For this report I calculated the density, mean nearest-neighbour distance and formation energy of 19 crystals that contain zirconium with PBEsol, using VASP, and the results are collected in the table. The column with the mean atomic mass only depends on the formula, so it is not a calculated result.

| crystal | structure | mean atomic mass (u) | density (g/cm³) | mean nearest-neighbour distance (Å) | formation energy (eV/atom) |
|---|---|---|---|---|---|
| Zr3Hf | P6_3/mmc | 113.04 | 8.4 | 3.1336 | -0.002 |
| ZrH2 | I4/mmm | 31.08 | 5.8 | 2.0654 | -0.673 |
| Sc2Zr4GaTe2 | Amm2 | 86.64 | 6.8 | 2.8201 | -0.726 |
| Zr2GaInN4 | Cmmm | 52.88 | 7.4 | 2.2355 | -0.826 |
| ZrHfTiSiSe8 | I-4 | 81.45 | 6.2 | 2.4466 | -0.868 |
| Zr2TiN | P6_3/mmc | 61.08 | 6.2 | 2.4522 | -0.921 |
| Zr2TaNbC2N2 | Pm | 63.54 | 9.2 | 2.2237 | -1.238 |
| ZrHfCrN3 | P3m1 | 60.62 | 9.6 | 2.1560 | -1.489 |
| ZrWGe4O8 | P2/m | 49.54 | 6.0 | 1.9540 | -1.752 |
| Ca2ZrPbO6 | P4/mmm | 47.46 | 5.5 | 2.2270 | -2.389 |
| Ba2ZrPbO6 | Fm-3m | 66.91 | 7.3 | 2.2667 | -2.602 |
| ZrHfSn2O8 | P2 | 52.93 | 7.3 | 2.0331 | -2.656 |
| ZrSiO4 | P321 | 30.55 | 2.5 | 1.7573 | -3.002 |
| ZrHfNb2O8 | I-42m | 48.63 | 7.6 | 2.0482 | -3.015 |
| SrZrHfPbO6 | I-4 | 66.05 | 8.0 | 2.1787 | -3.034 |
| ZrHf2GeO8 | Amm2 | 54.07 | 8.4 | 1.9567 | -3.042 |
| Zr3GeO8 | P-43m | 39.52 | 6.1 | 1.9611 | -3.139 |
| Ba3SrZr2O8 | Amm2 | 57.86 | 5.9 | 2.2185 | -3.217 |
| Zr2HfO6 | P-3m1 | 50.77 | 7.8 | 2.1796 | -3.555 |

Crystals with a larger mean nearest-neighbour distance mostly have a higher mean atomic mass as well, though this is a tendency and not a strict rule. For Ca2ZrPbO6 and ZrHf2GeO8, the relation is reversed. The mean nearest-neighbour distance of Ca2ZrPbO6 is larger (2.2270 Å against 1.9567 Å), but its mean atomic mass is lower (47.46 u against 54.07 u). Zr2GaInN4 is another exception: its mean nearest-neighbour distance is larger than that of SrZrHfPbO6 (2.2355 Å against 2.1787 Å), but its mean atomic mass is lower (52.88 u against 66.05 u). Of all the crystals in the table, Zr3Hf has the largest mean nearest-neighbour distance (3.1336 Å) and ZrSiO4 the smallest (1.7573 Å).